# Results for crystals that contain nitrogen: bulk modulus and mean nearest-neighbour distance

This entry gives the calculated bulk modulus and mean nearest-neighbour distance for 12 crystals that contain nitrogen, obtained with PET-OMat-S in UPET.

```
crystal             bulk modulus (GPa)  mean nearest-neighbour distance (Å)
NaN3 (R-3m)                         24                               1.5246
Cu2AgN (P4/mmm)                     96                               1.9687
Mg3SiGe2N6 (P31c)                  133                               1.8330
AlGa2In3N6 (Cm)                    142                               1.9971
Sc3Ga5N8 (P3m1)                    149                               1.9955
MgZn3Si2Ge2N8 (P1)                 171                               1.8593
Sc2GaN3 (P-3m1)                    197                               2.2113
Sc3Al2N5 (Immm)                    210                               2.1194
TiNb2CN2 (Amm2)                    265                               2.2189
Ti2Nb2VN5 (I4mm)                   272                               2.1153
Ti2Nb2CN3 (I4/mmm)                 276                               2.1589
TaNb3N4 (Cmmm)                     277                               2.1996
```

The mean nearest-neighbour distance ranges from 1.5246 Å for NaN3 to 2.2189 Å for TiNb2CN2. Crystals with a higher bulk modulus tend to have a larger mean nearest-neighbour distance as well, though not in every case.

One exception involves Ti2Nb2VN5 and Sc2GaN3. The bulk modulus of Ti2Nb2VN5 (272 GPa) exceeds that of Sc2GaN3 (197 GPa), while its mean nearest-neighbour distance (2.1153 Å) is smaller than that of Sc2GaN3 (2.2113 Å). Likewise, MgZn3Si2Ge2N8 has a higher bulk modulus than AlGa2In3N6 (171 GPa against 142 GPa) and still a smaller mean nearest-neighbour distance (1.8593 Å against 1.9971 Å).

Calculations of this kind do not show whether all of these crystals can be made. Some of them exist only on paper.